We calculated the band gap, energy above the bulk and mean nearest-neighbour distance of 15 sheets that contain bromine with PBE+D3(BJ), using VASP, and the results are listed below.

```
crystal               form  band gap (eV)  energy above the bulk (J/m²)  mean nearest-neighbour distance (Å)
TaAsBr            3 layers            0.0                          0.65                                2.606
TaPtAs2Br2        2 layers            0.0                          0.49                                2.590
AuBiAsBr      single layer            0.0                          0.42                                2.803
Bi2Sb2As3Br3      2 layers            0.0                          0.31                                2.715
Hg2PBr        single layer            0.0                          0.31                                2.578
LaZrBr2           3 layers            0.0                          0.34                                2.914
NbInP2Br2         2 layers            0.3                          0.35                                2.532
ZrAsBr            3 layers            0.4                          0.46                                2.689
Ti2BrN2F      single layer            0.6                          0.33                                2.104
ScVAs2Br2     single layer            0.7                          0.41                                2.502
GaAgBr4           2 layers            1.3                          0.24                                2.589
AgSbBr4           2 layers            1.4                          0.22                                2.808
Zr2BrN2Cl         2 layers            1.5                          0.30                                2.364
AuBr              4 layers            1.6                          0.31                                2.488
Mg2SnBr6      single layer            2.9                          0.18                                2.717
```

Among these crystals, TaAsBr has the highest energy above the bulk (0.65 J/m²) and Mg2SnBr6 the lowest (0.18 J/m²). On the whole, a larger band gap goes with a lower energy above the bulk in this table. Expect some exceptions. An example that breaks the pattern: ScVAs2Br2 (band gap 0.7 eV, energy above the bulk 0.41 J/m²) and Bi2Sb2As3Br3 (band gap 0.0 eV, energy above the bulk 0.31 J/m²). Although the band gap of ScVAs2Br2 is larger, its energy above the bulk is higher. The 6 crystals that contain arsenic have a mean energy above the bulk of 0.46 J/m². For the others the mean is 0.29 J/m².